The table below lists the band gap and volume per atom of 11 crystals that contain lead, calculated with r2SCAN+rVV10 in the unnamed plane-wave code. Calculations of this kind do not show whether all of these crystals can be made, and some of them exist only on paper.

```
crystal	band gap (eV)	volume per atom (Å³)
Si3SnPbC3 (P3m1)	0.000	16.0
Pb2Te5SeC (P3m1)	0.000	28.9
HfNbPb2O6 (P4/mmm)	0.000	13.6
HgPbS2 (I4/mcm)	0.408	22.6
Si3PbC4 (P3m1)	0.466	12.1
Pb3Se2S (Immm)	0.562	28.0
Pb5Te3Se2 (R-3m)	0.767	32.0
CdPbS2 (C2/m)	0.925	23.1
SrPb3O4 (I4mm)	2.229	19.2
PbO (Pbcm)	2.431	19.2
SrZrSnPbO6 (F-43m)	3.775	13.8
```

With almost equal volumes per atom (13.6 Å³ and 13.8 Å³), HfNbPb2O6 and SrZrSnPbO6 still came out with clearly different band gaps, 0.000 eV and 3.775 eV. Sorting the crystals by volume per atom did not bring the band gap into any clear order. We split the table into the 4 crystals that contain oxygen and the rest. Their mean band gaps were 2.109 eV and 0.447 eV.